Crystals of two elements and their calculated Fermi velocity, mean nearest-neighbour distance and formation energy

For 18 crystals of two elements, I computed the Fermi velocity, mean nearest-neighbour distance and formation energy with Quantum ESPRESSO 7.5 at the PBE level, and the results are collected in the following table.

| crystal | mean Fermi velocity (×10⁵ m/s) | mean nearest-neighbour distance (Å) | formation energy (eV/atom) |
|---|---|---|---|
| MoP (WC type) | 6.0 | 2.46 | -0.68 |
| AlCo (WC type) | 4.5 | 2.47 | -0.30 |
| TiS (NiAs type) | 2.7 | 2.48 | -1.45 |
| Co2Pd (CdI2 type) | 3.7 | 2.50 | 0.07 |
| Ni2Pt (Immm) | 2.7 | 2.58 | -0.07 |
| GeSn (R-3m) | 5.2 | 2.60 | 0.03 |
| InSi (wurtzite) | 7.3 | 2.60 | 0.49 |
| CuPd3 (Pmmm) | 2.3 | 2.70 | -0.05 |
| TiW3 (P2/m) | 4.0 | 2.72 | -0.06 |
| NbMo3 (P4/mmm) | 7.1 | 2.76 | -0.08 |
| PdPt (P-3m1) | 2.7 | 2.76 | 0.03 |
| NbIr (P4/mmm) | 6.1 | 2.81 | -0.54 |
| TiAl2 (P-3m1) | 3.8 | 2.84 | -0.15 |
| CuAu3 (Cu3Au type) | 9.0 | 2.86 | -0.03 |
| TaNb3 (Fm-3m) | 5.2 | 2.87 | 0.00 |
| Mg2Sb (antifluorite) | 7.5 | 3.00 | -0.15 |
| YBi (rock salt) | 7.0 | 3.16 | -0.92 |
| InPb (CsCl type) | 12.4 | 3.39 | 0.02 |

Among these crystals, the formation energy reaches its maximum of 0.49 eV/atom for InSi and its minimum of -1.45 eV/atom for TiS. No clear trend links the mean nearest-neighbour distances in the table to the formation energies. Although the mean nearest-neighbour distance is almost equal for TiS (2.48 Å) and Co2Pd (2.50 Å), the formation energy is -1.45 eV/atom for TiS and 0.07 eV/atom for Co2Pd. Taking the 3 crystals that contain titanium as a group, I obtain a mean formation energy of -0.55 eV/atom, against -0.15 eV/atom for all other entries.